# Point defects in crystals that contain germanium: change in volume per atom and distance to the site's neighbours

This table holds change in volume per atom and distance to the site's neighbours for 11 point defects in crystals that contain germanium. The calculations used GFN1-xTB as implemented in tblite.

<table>
<tr><th>crystal</th><th>crystal structure</th><th>defect</th><th>change in volume (%)</th><th>mean distance to neighbours (Å)</th></tr>
<tr><td>Si4Ge7Sn3</td><td>R3m</td><td>4.76% C</td><td>−3.433</td><td>2.1352</td></tr>
<tr><td>SiGe3</td><td>R-3m</td><td>B-doped, cell of 32 atoms</td><td>−2.756</td><td>2.2328</td></tr>
<tr><td>Ge</td><td>P6_3/mmc</td><td>12.5% P</td><td>−2.252</td><td>2.4510</td></tr>
<tr><td>Ge3Sn</td><td>R3m</td><td>16.7% P</td><td>−2.093</td><td>2.4573</td></tr>
<tr><td>Ge4Sn</td><td>C2/m</td><td>12.5% P</td><td>−2.783</td><td>2.4714</td></tr>
<tr><td>SiGe4</td><td>R3m</td><td>Ga-doped, cell of 30 atoms</td><td>0.459</td><td>2.5465</td></tr>
<tr><td>Si7Ge3Sn2</td><td>P3m1</td><td>Bi-doped, cell of 36 atoms</td><td>0.561</td><td>2.6786</td></tr>
<tr><td>Ge5Sn3</td><td>Pm</td><td>8.33% Sb</td><td>0.244</td><td>2.7019</td></tr>
<tr><td>Si2Ge5Sn</td><td>R3m</td><td>25% Sb</td><td>2.191</td><td>2.7379</td></tr>
<tr><td>SiGe6Sn5</td><td>P3m1</td><td>16.7% Sb</td><td>2.511</td><td>2.7512</td></tr>
<tr><td>Ge11Sn5</td><td>P3m1</td><td>20% Bi</td><td>4.245</td><td>3.0243</td></tr>
</table>

In distance to the site's neighbours, Si4Ge7Sn3 with 4.76% C sits at the bottom with 2.1352 Å. Ge11Sn5 with 20% Bi sits at the top with 3.0243 Å. The change in volume per atom and the distance to the site's neighbours mostly go together: a larger change in volume per atom usually means a larger distance to the site's neighbours. Ge with 12.5% P is an exception. Its change in volume per atom is larger than that of Ge4Sn with 12.5% P (−2.252 % against −2.783 %), but its distance to the site's neighbours is smaller (2.4510 Å against 2.4714 Å).